I ran r2SCAN calculations in GPAW for 12 crystals that contain yttrium, and the table gives the resulting formation energy and band gap. The mean atomic mass follows from the formula alone and was not calculated.

```
crystal               mean atomic mass (u)  formation energy (eV/atom)  band gap (eV)
YInAu2 (Heusler)                    149.42                      −0.803            0.0
Y2Sc4Al3InN10 (C2/m)                 34.67                      −1.544            1.4
YP6 (Pm-3m)                          39.25                       0.958            0.0
LaYAl2O6 (R32)                       37.78                      −3.578            5.1
LuYAuOs (F-43m)                     162.77                      −0.548            0.0
YMgTl (P-62m)                       105.86                      −0.485            0.0
YSc5N6 (Pmmm)                        33.14                      −2.119            0.4
YSc3B8 (P6/mmm)                      25.85                      −0.821            0.0
Lu2YCd3 (P-3m1)                     129.35                      −0.370            0.0
YScIn2N4 (C2/m)                      52.44                      −0.979            2.3
YBi (CsCl type)                     148.94                      −0.754            0.0
YSc2InN4 (Cmmm)                      43.71                      −1.505            1.2
```

The highest formation energy in the table belongs to YP6 (0.958 eV/atom), and the lowest to LaYAl2O6 (−3.578 eV/atom). On the whole, the band gap runs against the formation energy: where the formation energy is higher, the band gap is usually smaller. This does not hold for YScIn2N4 and YSc5N6. Although the formation energy of YScIn2N4 is higher (−0.979 eV/atom compared with −2.119 eV/atom), its band gap is larger (2.3 eV compared with 0.4 eV).